**Band gaps of crystals of space group P4/mmm**

Listed here are 9 crystals of space group P4/mmm together with their band gaps. The values come from BLYP calculations run in SIESTA. These calculations start from structures that had already been relaxed with r2SCAN. The mean atomic mass comes from the formula of each crystal rather than from the calculations.

| crystal | band gap (eV) | mean atomic mass (u) |
|---|---|---|
| Al5GaN6 | 2.6 | 24.06 |
| Al5InN6 | 2.2 | 27.81 |
| RbKNb2O6 | 1.4 | 40.64 |
| Ba3TiSn2O9 | 1.2 | 56.08 |
| CsLaSn2O6 | 0.8 | 60.52 |
| WMoO6 | 0.0 | 46.97 |
| Ti2NiW | 0.0 | 84.57 |
| WMoS6 | 0.0 | 59.02 |
| WMoSe6 | 0.0 | 94.20 |

On average, the band gap is 0.0 eV for the 4 crystals that contain tungsten, and 1.6 eV for the rest. In most cases, a crystal whose mean atomic mass is higher has a smaller band gap. Compare CsLaSn2O6 with WMoO6: the mean atomic mass is 60.52 u for CsLaSn2O6 and 46.97 u for WMoO6, so CsLaSn2O6 has the higher mean atomic mass. Its band gap, however, is larger, 0.8 eV against 0.0 eV.